Computed mean nearest-neighbour distance and density of crystals that contain strontium

This table holds calculated values, not measured ones: the mean nearest-neighbour distance and density of 7 crystals that contain strontium, obtained with PET-MAD-S 1.6 in UPET. The column for mean atomic mass needs no calculation. It follows from the formula of each crystal.

```
crystal     structure  mean atomic mass (u)  mean nearest-neighbour distance (Å)  density (g/cm³)
Sr3TiMoO8         R3m                    41                                 1.93              4.5
Sr2AuSb       Heusler                   123                                 3.41              6.7
Sr2AlInSn2     P6_3mc                    92                                 3.01              5.1
SrMgZrHfO6       Pmm2                    48                                 2.09              5.6
SrFe2As2       I4/mmm                    70                                 2.49              6.5
Sr4Bi3          I-43d                   140                                 3.40              6.2
Ba3Sr2Al9         R3m                    59                                 3.01              3.7
```

A larger mean nearest-neighbour distance usually goes with a higher mean atomic mass here. The tendency does not hold for Sr2AuSb and Sr4Bi3. The mean nearest-neighbour distance of Sr2AuSb is 3.41 Å and that of Sr4Bi3 is 3.40 Å, but the mean atomic mass of Sr2AuSb, 123 u, is lower than the 140 u of Sr4Bi3.